## Basal-plane product of resistivity and mean free path, mean nearest-neighbour distance and minimum optical phonon frequency in crystals that contain copper

Using PBE as implemented in VASP, the basal-plane product of resistivity and mean free path, mean nearest-neighbour distance and minimum optical phonon frequency were computed for 17 crystals that contain copper. The table summarizes these values.

| crystal | structure | basal-plane product of resistivity and mean free path (×10⁻¹⁶ Ω m²) | mean nearest-neighbour distance (Å) | min. optical phonon at Γ (cm⁻¹) |
|---|---|---|---|---|
| AlCo2Cu | P4/mmm | 7.3 | 2.46 | 194 |
| NiCu3 | I4/mmm | 9.0 | 2.54 | 174 |
| TiCu | P4/nmm | 9.9 | 2.61 | 172 |
| AlCu | WC type | 12.5 | 2.60 | 169 |
| ZnNiCu2 | P4/mmm | 9.9 | 2.55 | 158 |
| ScCu2 | I4/mmm | 13.2 | 2.69 | 150 |
| Al2CoCu | P4/mmm | 11.1 | 2.50 | 149 |
| Al4CuRu | I422 | 8.1 | 2.57 | 142 |
| Al4CuRh | I422 | 8.8 | 2.56 | 136 |
| TaCu2Ru | P4/mmm | 9.2 | 2.62 | 134 |
| NbCu | NiAs type | 22.6 | 2.48 | 133 |
| Al2CuRh | P4/mmm | 15.1 | 2.60 | 125 |
| CoCu | WC type | 5.7 | 2.50 | 115 |
| Al2NiCu | P-6m2 | 10.6 | 2.51 | 110 |
| LaAl3Cu | I4mm | 18.4 | 2.61 | 105 |
| NiCuIr2 | I4/mmm | 5.5 | 2.63 | 92 |
| CoCu | NiAs type | 5.9 | 2.49 | 82 |

The largest basal-plane product of resistivity and mean free path in the table belongs to NbCu (22.6 ×10⁻¹⁶ Ω m²), while NiCuIr2 has the smallest (5.5 ×10⁻¹⁶ Ω m²). No clear connection between the basal-plane product of resistivity and mean free path and the mean nearest-neighbour distance can be seen among these crystals. Of the crystals listed, 4 contain cobalt. Their mean basal-plane product of resistivity and mean free path is 7.5 ×10⁻¹⁶ Ω m², while the mean for all others is 11.8 ×10⁻¹⁶ Ω m².